Maximum zone-centre phonon frequency without LO shift, elastic constant C44 and transverse speed of sound of crystals of three elements

Below you find the maximum zone-centre phonon frequency without LO shift, elastic constant C44 and transverse speed of sound of 10 crystals of three elements. None of these values were measured. They were calculated with MACE-MPA-0 in MACE.

| crystal | structure | max. phonon at Γ, no LO shift (cm⁻¹) | C44 (GPa) | transverse speed of sound (km/s) |
|---|---|---|---|---|
| Ga3In5Au4 | P-43m | 147.78 | 15.1 | 1.225 |
| HfGeO4 | F-43m | 913.58 | 23.5 | 2.235 |
| NiCu2Pt | R3m | 251.22 | 57.8 | 2.387 |
| Fe2CoNi | P3m1 | 231.04 | 41.0 | 2.437 |
| Mg4BeSe5 | I-4 | 438.62 | 30.0 | 2.609 |
| Ga3In2P5 | R3m | 355.22 | 31.3 | 2.882 |
| TaVC | P3m1 | 536.85 | 77.6 | 3.099 |
| TiAlNi4 | F-43m | 374.08 | 84.9 | 3.151 |
| Al3CuRu | I4mm | 386.03 | 89.3 | 3.527 |
| Ti6SiGe2 | P-62m | 434.06 | 107.7 | 3.882 |

Now compare the elastic constant C44 with the transverse speed of sound. Crystals with a higher elastic constant C44 mostly have a higher transverse speed of sound as well. This is a tendency, not a strict rule. Here is one exception. The elastic constant C44 of NiCu2Pt is 57.8 GPa, and that of Mg4BeSe5 is 30.0 GPa. So NiCu2Pt has the higher elastic constant C44. But the transverse speed of sound of NiCu2Pt is lower: 2.387 km/s, compared with 2.609 km/s for Mg4BeSe5.